Change in volume per atom and distance to the site's neighbours computed for lead-doped crystals that contain oxygen

Below are the change in volume per atom and distance to the site's neighbours of 11 lead-doped crystals that contain oxygen. The calculations used PBEsol as implemented in Quantum ESPRESSO.

| crystal | crystal structure | defect | change in volume (%) | mean distance to neighbours (Å) |
|---|---|---|---|---|
| BiFeO3 | R3c | Pb-doped, cell of 30 atoms | -1.187 | 2.5366 |
| RuBiO3 | R3c | Pb-doped, cell of 30 atoms | 0.823 | 2.6273 |
| LiTaO3 | R3c | Pb-doped, cell of 40 atoms | 5.881 | 2.5109 |
| LaAuO2 | P6_3/mmc | Pb-doped, cell of 32 atoms | -0.208 | 2.4314 |
| AlInO2 | P6_3/mmc | Pb-doped, cell of 32 atoms | 1.768 | 2.3536 |
| SrLaAlO4 | I4mm | Pb-doped, cell of 35 atoms | 6.466 | 2.2119 |
| SrZrO3 | Pnma | Pb-doped, cell of 40 atoms | 0.219 | 2.7547 |
| LaCrO3 | R-3c | Pb-doped, cell of 40 atoms | -0.283 | 2.7059 |
| RhBO3 | R-3c | Pb-doped, cell of 40 atoms | 4.777 | 2.2813 |
| MgVCrO4 | Imma | Pb-doped, cell of 28 atoms | 5.633 | 2.3297 |
| Sr2GaSbO6 | P4/mbm | Pb-doped, cell of 40 atoms | 4.884 | 2.1379 |

- The distance to the site's neighbours is largest for Pb-doped SrZrO3, at 2.7547 Å, and smallest for Pb-doped Sr2GaSbO6, at 2.1379 Å.
- The distance to the site's neighbours and the change in volume per atom tend to move in opposite directions: a larger distance to the site's neighbours usually comes with a smaller change in volume per atom.
- Pb-doped LiTaO3 and Pb-doped RhBO3 go against this tendency. Pb-doped LiTaO3 has the larger distance to the site's neighbours (2.5109 Å against 2.2813 Å), yet its change in volume per atom is larger: 5.881 % against 4.777 %.
- With a distance to the site's neighbours of 2.3536 Å for Pb-doped AlInO2 and 2.3297 Å for Pb-doped MgVCrO4, the two are close, yet their changes in volume per atom differ: 1.768 % against 5.633 %.